Calculated mean nearest-neighbour distance and surface energy of films with (0001) faces

We calculated the mean nearest-neighbour distance and surface energy of 19 films with (0001) faces with PBEsol, using VASP. The values are collected below.

<table>
<tr><th>crystal</th><th>crystal structure</th><th>film</th><th>mean nearest-neighbour distance (Å)</th><th>surface energy (J/m²)</th></tr>
<tr><td>TlMo3Se3(0001)</td><td>P6_3/m</td><td>4.5 Å</td><td>2.5894</td><td>1.0</td></tr>
<tr><td>CdAg3(0001)</td><td>P6_3/mmc</td><td>4.7 Å</td><td>2.8805</td><td>0.9</td></tr>
<tr><td>TaSi2(0001)</td><td>P6_222</td><td>6.6 Å</td><td>2.5887</td><td>2.6</td></tr>
<tr><td>InC(0001)</td><td>P6_3/mmc</td><td>7.5 Å</td><td>2.2161</td><td>0.6</td></tr>
<tr><td>Zr3C2(0001)</td><td>R-3c</td><td>5.4 Å</td><td>2.0182</td><td>2.6</td></tr>
<tr><td>Rh(0001)</td><td>hcp</td><td>8.7 Å</td><td>2.6385</td><td>2.4</td></tr>
<tr><td>Mg2Pt3O8(0001)</td><td>R-3m</td><td>4.8 Å</td><td>1.9422</td><td>0.8</td></tr>
<tr><td>LuAl3(0001)</td><td>P6_3/mmc</td><td>4.6 Å</td><td>2.7534</td><td>1.3</td></tr>
<tr><td>GeO2(0001)</td><td>P3_121</td><td>7.6 Å</td><td>1.7579</td><td>0.9</td></tr>
<tr><td>Mg(0001)</td><td>hcp</td><td>20.6 Å</td><td>3.1643</td><td>0.6</td></tr>
<tr><td>Ge3N4(0001)</td><td>P6_3/m</td><td>4.6 Å</td><td>1.7862</td><td>2.2</td></tr>
<tr><td>Zr3CN(0001)</td><td>R-3</td><td>5.3 Å</td><td>2.1156</td><td>3.0</td></tr>
<tr><td>Ni(0001)</td><td>hcp</td><td>18.1 Å</td><td>2.4379</td><td>2.2</td></tr>
<tr><td>CdSnO3(0001)</td><td>R-3</td><td>10.0 Å</td><td>2.0873</td><td>0.6</td></tr>
<tr><td>Co(0001)</td><td>hcp</td><td>17.8 Å</td><td>2.4101</td><td>2.5</td></tr>
<tr><td>Te(0001)</td><td>P3_121</td><td>9.9 Å</td><td>2.8049</td><td>0.5</td></tr>
<tr><td>Li2MnO2(0001)</td><td>P-3m1</td><td>20.9 Å</td><td>1.9960</td><td>0.5</td></tr>
<tr><td>Y2O3(0001)</td><td>R-3c</td><td>7.5 Å</td><td>2.1452</td><td>1.5</td></tr>
<tr><td>LaCl3(0001)</td><td>P6_3/m</td><td>10.8 Å</td><td>2.8156</td><td>0.4</td></tr>
</table>

The mean nearest-neighbour distance varies without a clear pattern when the crystals are ordered by surface energy.